The following table gives calculated maximum zone-centre phonon frequency without LO shift, elastic constant C33 and elastic constant C11 for 20 crystals of space group P6_3/mmc. The calculations used PET-MAD-S 1.6 and were carried out in UPET 0.3.1.

```
crystal   max. phonon at Γ, no LO shift (cm⁻¹)  C33 (GPa)  C11 (GPa)
AlWN2                                      722      762.2     581.21
AlW2N                                      599      611.8     441.40
Ta3C2                                      672      456.3     366.21
AlW3C2                                     672      446.9     369.52
ZrHfN2                                     602      411.6     418.82
GaMo2                                      277      405.9     268.92
Nb2BP                                      598      364.2     321.17
ScTaC2                                     659      357.0     364.01
AlInO3                                     799      329.2     315.47
Ti2SiN                                     560      298.8     262.76
Zr4AlN3                                    508      261.3     312.12
Hf2AsP                                     389      223.8     214.23
HfTiSi                                     323      213.1     229.81
ScTaP2                                     377      194.9     229.17
Ti3AlGe2                                   364      153.3     119.56
NaPd2                                      283      148.7     143.42
Sc2Ga                                      260      128.5     147.68
MgCuSb                                     218       65.0     136.09
BaZrTe3                                    230       64.3      52.35
LiBeBi                                     491       39.2     131.17
```

The table shows a positive tendency between maximum zone-centre phonon frequency without LO shift and elastic constant C11. A higher maximum zone-centre phonon frequency without LO shift mostly comes with a higher elastic constant C11. When AlInO3 and AlW2N are compared, the tendency is reversed: AlInO3 has the higher maximum zone-centre phonon frequency without LO shift, 799 cm⁻¹ against 599 cm⁻¹, yet its elastic constant C11 is lower, 315.47 GPa against 441.40 GPa.